Calculated values of density of states near the Fermi level, density and lattice parameter a for 6 crystals of space group P3m1 that contain carbon follow. Method: r2SCAN. Program: VASP 6.6.1. Mean atomic mass: from the formula, not computed.

| crystal | DOS within 0.2 eV of the Fermi level (states/eV per atom) | density (g/cm³) | mean atomic mass (u) | a (Å) |
|---|---|---|---|---|
| ZrNbWC3 | 0.3 | 9.8 | 67.33 | 3.1906 |
| TiNb2WC4 | 0.5 | 7.6 | 58.20 | 3.6079 |
| TiSnPbC | 0.5 | 7.6 | 96.45 | 3.4667 |
| Ti3TaAl2C2 | 0.3 | 6.0 | 50.32 | 3.0555 |
| TiVC | 1.0 | 5.2 | 36.94 | 2.9565 |
| MoSi3C4 | 0.2 | 4.3 | 28.53 | 3.0948 |

- Where the lattice parameter a is larger, the mean atomic mass is usually higher too.
- Compare TiNb2WC4 and ZrNbWC3: lattice parameter a 3.6079 Å against 3.1906 Å, mean atomic mass 58.20 u against 67.33 u. Despite the larger lattice parameter a, TiNb2WC4 has the lower mean atomic mass.
- For TiNb2WC4 the lattice parameter a is 3.6079 Å, the largest lattice parameter a listed. For TiVC it is 2.9565 Å, the smallest lattice parameter a listed.